## Net spin moment per atom and volume per atom of crystals that contain boron from calculation

For 10 crystals that contain boron, we calculated the net spin moment per atom and volume per atom with PBE+U, using VASP 6.6.1. The results are given below. The column of mean atomic mass is determined by the formula, not by the calculations.

\begin{tabular}{lrrrr}
\hline
crystal & structure & net moment per atom (μB) & mean atomic mass (u) & volume per atom (Å³) \\
\hline
EuReBC & Pmmn & 1.74 & 90.2 & 14.4 \\
Gd3Ni7BC & P6\_3/mmc & 1.80 & 75.5 & 13.5 \\
Gd3Cu11B4 & P6/mmm & 1.29 & 67.4 & 13.4 \\
Eu2BBrO3 & P2\_1/c & 2.00 & 63.2 & 18.5 \\
FeHgBO4 & Ccc2 & 0.00 & 47.3 & 14.8 \\
Co3Hg3B4O12 & R3 & 0.14 & 46.1 & 12.8 \\
VFeBO4 & Pnma & 0.29 & 25.9 & 10.4 \\
EuB4O7 & Pmn2\_1 & 0.58 & 25.6 & 8.7 \\
FeB2O4F & P1 & 0.21 & 20.1 & 8.7 \\
Na6NiB4O10 & P-1 & 0.10 & 19.0 & 13.3 \\
\hline
\end{tabular}

Where the mean atomic mass is higher, the volume per atom is usually larger too. EuReBC departs from this trend. Its mean atomic mass is higher than that of Eu2BBrO3 (90.2 u against 63.2 u), yet its volume per atom is smaller (14.4 Å³ against 18.5 Å³).